# Calculated elastic constant C11, basal-plane thermal expansion coefficient at 300 K and volume per atom of crystals of three elements

For 14 crystals of three elements, the elastic constant C11, basal-plane thermal expansion coefficient at 300 K and volume per atom were calculated with PET-OMAD-S using UPET 0.3.1, and the results are gathered in the following table.

| crystal | C11 (GPa) | basal-plane thermal expansion coefficient at 300 K (×10⁻⁶/K) | volume per atom (Å³) |
|---|---|---|---|
| KYSe2 (R-3m) | 76.0 | 22 | 28.09 |
| Ca2NCl (R-3m) | 128.1 | 16 | 18.42 |
| HfSiO (P4/nmm) | 313.9 | 14 | 12.76 |
| CaBe2As2 (P-3m1) | 152.7 | 12 | 17.27 |
| YScN2 (P3m1) | 193.2 | 9 | 15.06 |
| YTlSe2 (R-3m) | 74.2 | 8 | 27.78 |
| InB2N3 (P3m1) | 323.1 | 8 | 8.70 |
| KZnSb (P6_3/mmc) | 88.3 | 7 | 30.43 |
| AlGa2Sb3 (P3m1) | 89.8 | 6 | 28.70 |
| ScInO3 (P6_3/mmc) | 260.8 | 5 | 12.74 |
| ScAl2N3 (P3m1) | 300.8 | 5 | 11.69 |
| KNbO3 (R3m) | 221.2 | 4 | 12.87 |
| CdPb2S3 (P-3m1) | 88.1 | -2 | 23.56 |
| Al2SbP (R-3m) | 129.2 | -7 | 19.15 |

The largest basal-plane thermal expansion coefficient at 300 K in the table is found for KYSe2, namely 22 ×10⁻⁶/K, and the smallest for Al2SbP, namely -7 ×10⁻⁶/K. For the crystals considered here, knowing the basal-plane thermal expansion coefficient at 300 K says little about the elastic constant C11, as no consistent relation between them can be seen. Averaging the basal-plane thermal expansion coefficient at 300 K separately gives 1 ×10⁻⁶/K for the 3 crystals that contain aluminium and 9 ×10⁻⁶/K for the rest of the table.